We computed the minimum direct gap and effective electron mass of 19 crystals of four elements with rSCAN in GPAW. The values are listed below. We did not relax the structures again. They had already been relaxed with PBEsol.

| crystal | minimum direct gap (eV) | electron mass (mₑ) |
|---|---|---|
| Ga4SbAs2P (Cm) | 0.396 | 0.068 |
| AlGaSbAs (P3m1) | 0.704 | 0.154 |
| Al2GaP2N (I-4m2) | 0.799 | 0.165 |
| AlGaIn2S6 (P-6m2) | 0.819 | 0.153 |
| AlGa2Sb2P (I-4m2) | 0.958 | 0.196 |
| GaInTeS (Pmn2_1) | 1.357 | 0.257 |
| SrCaPI (Pmm2) | 1.466 | 0.355 |
| Al3Ga3AsP5 (P3m1) | 1.819 | 0.321 |
| K2CuAsCl6 (Fm-3m) | 1.835 | 0.353 |
| Al4TeSeS2 (Pm) | 1.935 | 0.503 |
| AlGa2AsP2 (P3m1) | 1.967 | 0.377 |
| Al2GaInN4 (P-42m) | 2.446 | 0.227 |
| HfTiPb2O6 (Fm-3m) | 2.919 | 0.840 |
| YAl4GaN6 (Cm) | 3.551 | 0.287 |
| Ba3HfAl2O8 (Cm) | 3.556 | 0.526 |
| Y2GaInO6 (R3) | 3.650 | 0.372 |
| Al2GaInO6 (R3) | 4.079 | 0.313 |
| LiTa2HO6 (R3) | 4.162 | 1.522 |
| KLiTa2O6 (R3) | 5.078 | 2.675 |

- The effective electron mass ranges from 0.068 mₑ for Ga4SbAs2P to 2.675 mₑ for KLiTa2O6.
- In most cases, a larger effective electron mass goes together with a larger minimum direct gap.
- The trend does not hold for Al4TeSeS2 and Al2GaInO6. Although Al4TeSeS2 has the larger effective electron mass of the two (0.503 mₑ against 0.313 mₑ), its minimum direct gap is smaller than that of Al2GaInO6 (1.935 eV against 4.079 eV).
- The mean effective electron mass is 1.041 mₑ for the 6 crystals that contain oxygen and 0.263 mₑ for all other entries.